This table summarises the bulk modulus, transverse speed of sound and mean nearest-neighbour distance of 8 crystals that contain mercury. The values are not measured but were calculated with PET-OMat-S in UPET. These calculations leave open whether each crystal can be prepared. Some of the structures considered are known only on paper.

```
crystal,bulk modulus (GPa),transverse speed of sound (km/s),mean nearest-neighbour distance (Å)
MgBe3HgS5 (R3m),68.51,3.08,2.18
Zn4HgS5 (R3m),64.20,2.45,2.37
Ba2HgTeO6 (Fm-3m),102.72,2.11,2.21
ZnHgSeS (P4/mmm),61.95,1.90,2.74
Ni4Hg3Sn3 (P2/m),93.69,1.74,2.64
ZnCdHgTe3 (Cc),36.33,1.59,2.75
Hg5TeSe3S (Imm2),40.00,1.38,2.71
HgAsSe2 (R-3m),52.49,1.25,2.83
```

- The mean nearest-neighbour distance ranges from 2.18 Å for MgBe3HgS5 to 2.83 Å for HgAsSe2.
- As a rule, though with some exceptions, the crystals with a larger mean nearest-neighbour distance are those with a lower transverse speed of sound.
- Zn4HgS5 departs from this tendency. Its mean nearest-neighbour distance is larger than that of Ba2HgTeO6 (2.37 Å against 2.21 Å), yet its transverse speed of sound is higher (2.45 km/s against 2.11 km/s).